### Calculated density, minimum optical phonon frequency, elastic constant C33 and elastic constant C44 for crystals of space group R-3m

Below are 11 crystals of space group R-3m. For each one, the table shows the density, minimum optical phonon frequency, elastic constant C33 and elastic constant C44 that come out of our PET-MAD-S 1.6+D3(BJ) calculations in UPET 0.3.1.

| crystal | density (g/cm³) | min. optical phonon at Γ (cm⁻¹) | C33 (GPa) | C44 (GPa) |
|---|---|---|---|---|
| ScInN2 | 6.624 | 160.4 | 384.40 | 96 |
| Sb2Te3 | 6.326 | 51.9 | 38.84 | 21 |
| SiGe5N8 | 6.297 | 158.0 | 579.81 | 161 |
| YSc2InN4 | 5.905 | 104.5 | 380.77 | 111 |
| Sb2Se3 | 5.896 | 53.4 | 50.40 | 24 |
| ScAl2InN4 | 5.624 | 127.2 | 519.24 | 146 |
| La2SeCl2F2 | 4.972 | 52.9 | 46.82 | 19 |
| CsYF4 | 4.538 | 63.2 | 102.65 | 27 |
| RbLaF4 | 4.441 | 68.0 | 67.81 | 23 |
| RbYF4 | 4.139 | 74.2 | 89.19 | 29 |
| B4PN3 | 2.109 | 50.3 | 15.88 | 0 |

SiGe5N8 has the highest elastic constant C33 in the table, 579.81 GPa, and B4PN3 has the lowest, 15.88 GPa. When the elastic constant C33 goes up, the elastic constant C44 mostly goes up with it.

Not every pair follows it. ScInN2 has an elastic constant C33 of 384.40 GPa and YSc2InN4 one of 380.77 GPa, but the elastic constant C44 of ScInN2 is 96 GPa, which is lower than the 111 GPa of YSc2InN4. The 5 crystals that contain nitrogen have a mean elastic constant C33 of 376.02 GPa, and the others have one of 65.95 GPa.